# Computed density and mean nearest-neighbour distance for crystals of four elements

Using PBE+D3(BJ) in VASP, we calculated the density and mean nearest-neighbour distance of 18 crystals of four elements, and the results are collected in the table below. The mean atomic mass is given by the formula of each crystal, not by the calculations.

| crystal | mean atomic mass (u) | density (g/cm³) | mean nearest-neighbour distance (Å) |
|---|---|---|---|
| NbPtSe2S2 (P3m1) | 85 | 6.98 | 2.4958 |
| SiGeN2O (Cm) | 29 | 3.72 | 1.7131 |
| Sb5AsTe3Se3 (P3m1) | 109 | 6.44 | 2.8952 |
| Ga2InAs2N (P3m1) | 70 | 5.61 | 2.2667 |
| VPtSe2S2 (C2/m) | 78 | 6.89 | 2.4297 |
| TaReMo2S8 (P-6m2) | 68 | 6.41 | 2.4133 |
| PrBiTe2Cl2 (P4mm) | 113 | 6.84 | 2.9241 |
| MgCuBr3Cl (Cm) | 61 | 4.16 | 2.4945 |
| SrSbSe2F (P4/nmm) | 77 | 5.41 | 2.5991 |
| Mo2TeSeS2 (Cm) | 77 | 6.63 | 2.4757 |
| Pt3SnSe7S (Pm) | 107 | 8.53 | 2.5177 |
| Sn4TeSe3S4 (P3m1) | 81 | 5.44 | 2.6730 |
| BiSb3Te5S (R3m) | 124 | 6.79 | 2.9862 |
| Sn4TeSe5S2 (Pm) | 88 | 5.75 | 2.7030 |
| Hf2BrN2Cl (Pmm2) | 83 | 6.90 | 2.3020 |
| Ga7InSe4S4 (Cm) | 65 | 4.60 | 2.4075 |
| Pd2SnTe4Se2 (P3m1) | 111 | 7.66 | 2.7431 |
| ScAsTeSe2 (R3m) | 81 | 5.61 | 2.7156 |

As a loose trend, the mean nearest-neighbour distance is larger in those crystals whose mean atomic mass is higher. The trend is not without exceptions. The mean atomic mass of Hf2BrN2Cl is higher than that of MgCuBr3Cl, 83 u compared with 61 u, but the mean nearest-neighbour distance of Hf2BrN2Cl is smaller: 2.3020 Å against 2.4945 Å. The mean nearest-neighbour distance spans the range from 1.7131 Å for SiGeN2O to 2.9862 Å for BiSb3Te5S.